The table below gives the mean nearest-neighbour distance and minimum direct gap of 12 crystals that contain potassium, calculated with PBE in the unnamed plane-wave code. The mean atomic mass is simply derived from the formula and is not a calculated result.

```
crystal     structure  mean nearest-neighbour distance (Å)  mean atomic mass (u)  minimum direct gap (eV)
K2SnPbI6       P4/mmm                                 3.40                116.55                     0.82
K2SnPbBr6      P4/mmm                                 3.18                 88.35                     1.04
K2SnBr6         Fm-3m                                 2.91                 75.15                     1.22
K2SnBr6        P4/mnc                                 2.84                 75.15                     1.57
KBiO2            C2/c                                 2.27                 70.02                     1.90
KLaHf2O6         Pmm2                                 2.19                 63.10                     3.79
K2SnPbCl6      P4/mmm                                 3.03                 61.68                     1.40
K2Li2GeSe4       Fddd                                 2.64                 53.40                     1.35
KZr2BiO6         C2/m                                 2.11                 52.65                     3.17
KLaZr2O6        Fm-3m                                 2.25                 45.64                     2.46
KLaZr2O6         Pmm2                                 2.19                 45.64                     3.57
KTi2BiO6       P4/mmm                                 2.11                 43.98                     2.19
```

The mean nearest-neighbour distance increases steadily down the group in the series K2SnPbCl6 3.03 Å, K2SnPbBr6 3.18 Å, K2SnPbI6 3.40 Å. There is a general tendency for the mean nearest-neighbour distance to be smaller where the minimum direct gap is larger. An exception can be seen in KLaHf2O6, whose minimum direct gap (3.79 eV) is larger than that of KZr2BiO6 (3.17 eV), while its mean nearest-neighbour distance (2.19 Å) is larger than that of KZr2BiO6 (2.11 Å).

Please bear in mind that some of these crystals exist only on paper, and calculations of this kind cannot show whether all of them can be made.